Crystals of four elements and their elastic constant C13 and minimum optical phonon frequency

For 10 crystals of four elements, the table gives the elastic constant C13 and minimum optical phonon frequency. These values come from calculations with SevenNet-0, carried out in SevenNet.

```
crystal              C13 (GPa)  min. optical phonon at Γ (cm⁻¹)
TaInSi2O8 (I-4m2)          152                            123.3
HfTiNbN3 (P3m1)            244                             96.3
Zr4HfP3C2 (R-3m)           113                             73.9
Zn3CdSeS3 (R3m)             41                             71.3
TiCu2SnO6 (R3)              66                             68.7
MnFe2NiPt2 (P4/mmm)        225                             54.7
LiHg5O3F5 (R3m)             38                             28.1
Ga5SbP2N2 (R3m)             46                             27.3
TaMo3CN3 (P3m1)            229                             22.8
Zr2TiNbO8 (I-4)             77                             18.9
```

Between the elastic constant C13 and the minimum optical phonon frequency there is no clear relation in this table. The highest minimum optical phonon frequency in the table belongs to TaInSi2O8, at 123.3 cm⁻¹, and the lowest to Zr2TiNbO8, at 18.9 cm⁻¹. A calculation of this kind does not establish that each crystal can be made, and some of these are known only on paper.